Computed band gap and minimum optical phonon frequency for crystals that contain nitrogen

Listed are 13 crystals that contain nitrogen with their band gap and minimum optical phonon frequency, each calculated with PBE in VASP 6.6.1.

| crystal | structure | band gap (eV) | min. optical phonon at Γ (cm⁻¹) |
|---|---|---|---|
| BaCNClO | P2_1/m | 5.404 | 55.8 |
| GaInAsN | I2_12_12_1 | 0.000 | 77.2 |
| Sn3N4 | I-43d | 0.237 | 76.2 |
| ZnFe3N | Pm-3m | 0.000 | 175.7 |
| LaBe2N2Cl | P-6m2 | 1.483 | −48.7 |
| GaSbN2 | P-4m2 | 0.000 | 116.7 |
| Ga2BiN3 | P3m1 | 0.000 | 29.5 |
| RuWN2 | P4/mmm | 0.000 | −274.9 |
| Al7InN8 | Pm | 2.523 | 103.9 |
| InBiN2 | P4/mmm | 0.000 | −87.7 |
| LuAlN2 | I4_1/amd | 1.374 | −245.1 |
| ScAlB2N4 | Pm | 1.868 | 84.4 |
| LiNO3 | R3m | 2.550 | −137.2 |

In this table, the band gap and the minimum optical phonon frequency show no clear connection. Although the band gap of Al7InN8 (2.523 eV) is close to that of LiNO3 (2.550 eV), their minimum optical phonon frequency differs clearly: 103.9 cm⁻¹ against −137.2 cm⁻¹. Imaginary phonon frequencies are listed in the table as negative values. Where they occur, the structure is not stable in the given form.